This table collects calculated values of minimum direct gaps for 15 crystals that contain hafnium. The calculations used WC as implemented in FLEUR. A separate relaxation with PBEsol supplied the crystal structures. Unlike the other columns, the mean atomic mass requires no calculation beyond the formula.

```
crystal	structure	minimum direct gap (eV)	mean atomic mass (u)
HfNiSn	half-Heusler	1.092	119
HfNiGe	half-Heusler	1.213	103
HfZnN2	I4_1/amd	1.641	68
HfGeO3	cubic perovskite	1.808	60
Sr2HfPbO6	I4/m	2.458	66
HfSi2GeO8	Cmm2	2.642	36
HfZn2SnO6	R3	2.654	52
Sr2HfTiO6	I4/m	2.777	50
HfSnO4	I4_1/a	3.087	60
ZrHfO4	P2_1/c	3.705	56
SrHfO3	R-3c	4.071	63
HfO2	P2_1/c	4.074	70
SrHfO3	I4/mcm	4.094	63
ZrHfO4	Pc	4.181	56
HfO2	Pca2_1	4.593	70
```

The minimum direct gap and the mean atomic mass show no clear relation in this table.

Whether each of these crystals can actually be made is not settled by such calculations. Some are known only on paper.